The table below lists the calculated minimum direct gap and density of 13 crystals that contain carbon. All values were obtained with r2SCAN in VASP 6.6.1.

```
crystal               minimum direct gap (eV)  density (g/cm³)
CO2 (P3_221)                             7.10              3.4
Si2CO6 (C222)                            6.83              2.6
Si2GeCO8 (C2)                            5.45              3.2
K2CO3 (P2_1/c)                           4.62              2.5
NaSrCO3F (P-6m2)                         4.16              2.9
Si5SnC6 (R3)                             3.02              4.1
Si5SnC6 (Cm)                             2.91              4.1
BaC2 (I4/mmm)                            2.63              3.9
KCdCO3F (P-6m2)                          2.62              3.9
SiC2 (P-3m1)                             2.59              3.2
Ga2CS (P3m1)                             1.67              4.7
HfC (zinc blende)                        0.57             10.0
LiInC (half-Heusler)                     0.35              5.7
```

Crystals with a higher density tend to have a smaller minimum direct gap. An exception is Si5SnC6 (R3): its density is higher than that of SiC2 (4.1 g/cm³ against 3.2 g/cm³), yet its minimum direct gap is larger (3.02 eV against 2.59 eV).